Elemental crystals: density and volume per atom

So what we're looking at is density and volume per atom for 9 elemental crystals, all calculated with r2SCAN in the unnamed plane-wave code.

```
crystal,density (g/cm³),volume per atom (Å³)
Te (P2_12_12),6.2,34.1
Br (I4_1/amd),4.4,30.1
N (P2_13),0.9,24.5
Os (bcc),21.8,14.5
Ta (Pm-3m),14.8,20.3
S (Pm-3n),3.3,16.3
Be (diamond),1.0,15.0
B (bcc),3.0,6.0
Pt (P6/mmm),19.6,16.5
```

- The volume per atom spans from 6.0 Å³ for B up to 34.1 Å³ for Te.
- Knowing the density of a crystal in this table doesn't really tell you much about its volume per atom.
- It helps to write down the relation: density equals mean atomic mass over volume per atom. If we use u for mass and Å³ for volume, a factor of 1.6605 converts the result to g/cm³.